### Volume per atom, longitudinal speed of sound and elastic constant C12 of crystals of space group P3m1: calculated values

Calculations with PBE in VASP provided the volume per atom, longitudinal speed of sound and elastic constant C12 of the 16 crystals of space group P3m1 collected in the following table.

```
crystal      volume per atom (Å³)  longitudinal speed of sound (km/s)  C12 (GPa)
LaYO3                      15.221                                 5.2     131.10
AlGa2P3                    20.855                                 6.5      46.13
Zn3SeS2                    21.293                                 4.9      43.68
SrZnAlSi2                  22.594                                 5.1      39.99
ZnCd2S3                    24.065                                 4.4      41.35
MgHgS2                     24.968                                 4.0      44.70
AlIn2AsP2                  25.413                                 5.0      39.08
Mg3Se2S                    25.563                                 5.0      36.41
BaCd2TeC                   26.547                                 3.4      33.20
AlGaSbAs                   26.844                                 4.6      35.20
Mg3Cd3Se5S                 27.709                                 4.0      38.37
Hg4SeS3                    27.933                                 3.0      40.78
Mg5HgTe4Se2                32.198                                 3.6      30.10
Hg4Te2SeS                  32.799                                 2.7      32.78
MgHg2Te2Se                 33.848                                 2.9      28.34
HgCdTe2                    36.623                                 2.8      28.45
```

Of all the entries, AlGa2P3 shows the highest longitudinal speed of sound (6.5 km/s), while Hg4Te2SeS shows the lowest longitudinal speed of sound (2.7 km/s). A higher longitudinal speed of sound is, for the most part, accompanied by a smaller volume per atom.

A counterexample is provided by Mg3Se2S and ZnCd2S3. With a longitudinal speed of sound of 5.0 km/s, Mg3Se2S exceeds the 4.4 km/s of ZnCd2S3 in this respect, yet its volume per atom is larger: 25.563 Å³, as opposed to 24.065 Å³ for ZnCd2S3. Taken as a group, the 6 crystals that contain mercury reach a mean longitudinal speed of sound of 3.2 km/s. The mean for the rest of the table is 4.8 km/s.

The volumes given by PBE are typically a little too large, and the resulting densities accordingly a little too low.